We calculated the energy of the first bright exciton and refractive index at 589 nm with excitons of 10 crystals that contain calcium with HSE06+BSE, using VASP. The table collects the results. Before these calculations, the structures had been relaxed with r2SCAN. Mean atomic mass comes straight from the formula, not from the calculations.

| crystal | structure | mean atomic mass (u) | first bright exciton (eV) | refractive index at 589 nm, with excitons |
|---|---|---|---|---|
| CaPb3F8 | Pm-3m | 68 | 4.8 | 1.95 |
| CaCl2 | Pnnm | 37 | 5.8 | 1.85 |
| CaCl2 | Pbcn | 37 | 6.0 | 1.84 |
| Ca2Nb2O7 | C2/m | 34 | 4.3 | 1.98 |
| Ca4Cl5F3 | Pm | 33 | 5.7 | 1.81 |
| CaO | rock salt | 28 | 5.1 | 2.04 |
| Ca4ClF7 | Pm | 27 | 6.4 | 1.60 |
| Ca3MgO4 | Pmmm | 26 | 5.1 | 1.92 |
| CaF2 | P-62m | 26 | 8.0 | 1.62 |
| CaSiN2 | I-42d | 24 | 5.1 | 2.26 |

Crystals with a higher refractive index at 589 nm with excitons mostly have a lower energy of the first bright exciton. Compare CaO and CaPb3F8. The refractive index at 589 nm with excitons of CaO is higher, 2.04 against 1.95, but its energy of the first bright exciton is higher: 5.1 eV against 4.8 eV. Split the table: 3 crystals contain oxygen. Their mean energy of the first bright exciton is 4.8 eV, against 6.0 eV for the rest.